Here we have 9 crystals that contain nickel, and the table gives their maximum zone-centre phonon frequency without LO shift and density as we calculate them with r2SCAN in VASP 6.6.1.

| crystal | max. phonon at Γ, no LO shift (cm⁻¹) | density (g/cm³) |
|---|---|---|
| NiPd (CsCl type) | 210.5 | 10.6 |
| Ni2Pd (P-3m1) | 270.5 | 10.1 |
| MnNi2 (CdI2 type) | 290.0 | 9.2 |
| MnInNi2 (Heusler) | 226.8 | 8.7 |
| Zr3Ni3Sb4 (I-43d) | 272.3 | 8.3 |
| NiCu2 (fluorite) | 265.4 | 7.8 |
| FeNi2Si (Heusler) | 294.4 | 7.6 |
| ScNi2 (cubic Laves) | 327.8 | 6.7 |
| NiSi3P4 (I-42m) | 507.9 | 3.2 |

NiPd has the highest density in the table, 10.6 g/cm³, and NiSi3P4 has the lowest, 3.2 g/cm³. The table shows a clear tendency. Crystals whose density is higher mostly have a maximum zone-centre phonon frequency without LO shift that is lower. Take MnNi2 and NiCu2. The density of MnNi2 is higher, 9.2 g/cm³ against 7.8 g/cm³, but its maximum zone-centre phonon frequency without LO shift, 290.0 cm⁻¹, is higher than that of NiCu2, 265.4 cm⁻¹.